Below are calculated values of densities of states near the Fermi level for 6 crystals of two elements. The calculations used LDA+U in GPAW. PBEsol was used for the preceding structure relaxation. The mean atomic mass is not a calculated result. It follows from the formula.

```
crystal  structure  DOS within 0.2 eV of the Fermi level (states/eV per atom)  mean atomic mass (u)
FeO      rock salt                                                      0.540                 35.92
VS2         rutile                                                      0.789                 38.35
VSe2        rutile                                                      0.516                 69.63
CuO       P4_2/mmc                                                      0.501                 39.77
V2O5        I4/mmm                                                      0.290                 25.98
CoO      rock salt                                                      1.716                 37.47
```

The mean atomic mass and the density of states near the Fermi level show no clear relation in this table. CoO has the highest density of states near the Fermi level in the table, at 1.716 states/eV per atom. V2O5 has the lowest, at 0.290 states/eV per atom.